### Calculated ionisation energy, electron affinity and band gap of films with (111) faces

Here we look at 15 films with (111) faces. For each of them the table gives the ionisation energy, electron affinity and band gap, calculated with HSE06@PBE in GPAW 26.7.0. The crystal structures were relaxed beforehand with r2SCAN, a different method from the one used for these values.

```
crystal,crystal structure,film,ionisation energy (eV),electron affinity (eV),band gap (eV)
K2PtBr6(111),Fm-3m,17.3 Å,7.028,4.80,2.228
CdF2(111),fluorite,12.5 Å,9.904,4.69,5.215
Rb2SnBr6(111),Fm-3m,12.3 Å,7.152,4.58,2.568
Cs2SnBr6(111),Fm-3m,6.2 Å,7.110,4.18,2.926
Cs2SnCl6(111),Fm-3m,17.9 Å,7.791,3.65,4.138
Si(111),diamond,"9.4 Å, H-capped",5.140,3.41,1.732
Rb2TeCl6(111),Fm-3m,6.1 Å,6.624,3.11,3.518
Mg2Si(111),antifluorite,14.6 Å,3.522,2.63,0.894
Mg2Ge(111),antifluorite,3.7 Å,3.807,2.59,1.216
CaCl2(111),fluorite,7.6 Å,8.342,1.87,6.470
CaF2(111),fluorite,12.6 Å,9.859,1.08,8.775
SrF2(111),fluorite,13.2 Å,9.498,1.06,8.435
K2S(111),antifluorite,8.5 Å,3.940,1.04,2.901
Rb2S(111),antifluorite,9.0 Å,3.652,1.03,2.625
C(111),diamond,"4.1 Å, H-capped",4.682,0.85,3.836
```

There is a tendency in the table for the band gap to be larger where the ionisation energy is higher. Rb2SnBr6(111) and C(111) are one example that goes against this tendency. Rb2SnBr6(111) has the higher ionisation energy (7.152 eV against 4.682 eV), but its band gap is smaller: 2.568 eV against 3.836 eV. Although CdF2(111) and CaF2(111) differ little in ionisation energy (9.904 eV against 9.859 eV), their band gaps are clearly apart: 5.215 eV against 8.775 eV.